For 13 crystals that contain potassium, band gaps were calculated with PBE0 using VASP 6.6.1 and are tabulated below. Geometries come from a prior relaxation with PBE. The formula alone gives the mean atomic mass. It is not a calculated result.

| crystal | mean atomic mass (u) | band gap (eV) |
|---|---|---|
| K2MgCrF6 (I4/mmm) | 27 | 5.2 |
| KScTi2O6 (Amm2) | 28 | 4.8 |
| KAsF6 (R-3) | 29 | 8.0 |
| K2NiF4 (I4/mmm) | 30 | 7.1 |
| KNaNb2O6 (R3) | 34 | 6.1 |
| KNaLa2Ti4O12 (Imm2) | 36 | 4.3 |
| KIO4 (F-43m) | 38 | 4.5 |
| K6ZnSe4 (P6_3mc) | 56 | 3.2 |
| Rb3K3Ag2O2 (Pmmm) | 62 | 1.7 |
| KTlCl2 (P-3m1) | 79 | 5.4 |
| Cs3K3ZnSe4 (P6_3mc) | 82 | 3.1 |
| K2CuBiBr6 (Fm-3m) | 83 | 2.5 |
| K5Sr2Bi3 (I4/mmm) | 100 | 1.0 |

Where the band gap is larger, the mean atomic mass is mostly lower. The trend does not hold for KTlCl2 and KNaLa2Ti4O12. KTlCl2 has the larger band gap, 5.4 eV against 4.3 eV, but its mean atomic mass is higher, 79 u against 36 u. For the 3 crystals that contain fluorine, the band gap averages 6.8 eV. The remaining crystals average 3.7 eV. Whether all of these crystals can be made does not follow from the calculations. Some are known only on paper.